**Computed band gap on the k-point mesh and formation energy for crystals of space group Cmme**

Using VASP, the band gap on the k-point mesh and formation energy of 20 crystals of space group Cmme were calculated with PBE+U. The results are tabulated below. Gaps under 0.1 eV are given as zero.

```
crystal    gap on the k-point mesh (eV)  formation energy (eV/atom)
GdZnAlAu2                          0.00                       -0.60
YNiSn2O7                           0.36                       -2.19
LuCoSi2O7                          0.53                       -2.93
NaDyCrO4                           0.55                       -2.70
MgMnB3O7                           0.62                       -2.61
Ca2CoO3F                           0.69                       -2.75
YCoGe2O7                           0.71                       -2.35
KLaCrO4                            0.72                       -2.70
CaMnB3O7                           0.81                       -2.84
LaCrSi2O7                          1.10                       -3.14
SrCoB3O7                           1.24                       -2.69
CaAl3NiO7                          1.34                       -2.72
GdMnGe2O7                          1.38                       -2.53
MnBiF6                             1.60                       -2.64
LaMnSi2O7                          1.61                       -3.13
ScMnGe2O7                          1.82                       -2.50
VPbB3O7                            1.98                       -2.59
CaVB3O7                            2.23                       -2.95
CaFeB3O7                           2.57                       -2.76
CrCdB3O7                           2.58                       -2.50
```

The formation energy is highest for GdZnAlAu2 and lowest for LaCrSi2O7, with values of -0.60 eV/atom and -3.14 eV/atom respectively. In these data, the formation energy gives no clear indication of the band gap on the k-point mesh. Among the listed crystals, 3 contain silicon. Their mean formation energy is -3.07 eV/atom, compared with -2.51 eV/atom for the rest.